# Computed density of states near the Fermi level and Fermi velocity of crystals that contain copper

We look at 10 crystals that contain copper in this table. The density of states near the Fermi level and Fermi velocity were calculated with r2SCAN+D3(BJ), using VASP 6.6.1. The structures used here come from an earlier relaxation with r2SCAN. The mean atomic mass is not a calculated result. It follows from the formula.

| crystal | mean atomic mass (u) | DOS within 0.2 eV of the Fermi level (states/eV per atom) | mean Fermi velocity (×10⁵ m/s) |
|---|---|---|---|
| ZnCuTeS (R3m) | 72.1 | 0.58 | 4.3 |
| CuPbSe2 (P4/mmm) | 107.2 | 0.58 | 5.2 |
| CuPbS2 (P4/mmm) | 83.7 | 0.55 | 5.0 |
| Cu2AgSn (P-6m2) | 88.4 | 0.40 | 9.9 |
| Cu2Pb (I4/mmm) | 111.4 | 0.39 | 9.7 |
| MgCu2 (I4/mmm) | 50.5 | 0.32 | 10.4 |
| Al2Cu (antifluorite) | 39.2 | 0.27 | 11.9 |
| AlCu3 (Fm-3m) | 54.4 | 0.25 | 12.3 |
| Ga2Cu (P4/mmm) | 67.7 | 0.24 | 11.8 |
| AlCuAg (I4mm) | 66.1 | 0.21 | 11.5 |

In most cases a higher Fermi velocity goes with a lower density of states near the Fermi level. Take Al2Cu and AlCuAg. The Fermi velocity of Al2Cu is higher, 11.9 ×10⁵ m/s against 11.5 ×10⁵ m/s. But its density of states near the Fermi level is higher, 0.27 states/eV per atom against 0.21 states/eV per atom.

The highest Fermi velocity belongs to AlCu3 (12.3 ×10⁵ m/s). The lowest Fermi velocity belongs to ZnCuTeS (4.3 ×10⁵ m/s). Among the crystals that contain aluminium, 3 in all, the mean Fermi velocity is 11.9 ×10⁵ m/s. Among the others it is 8.0 ×10⁵ m/s.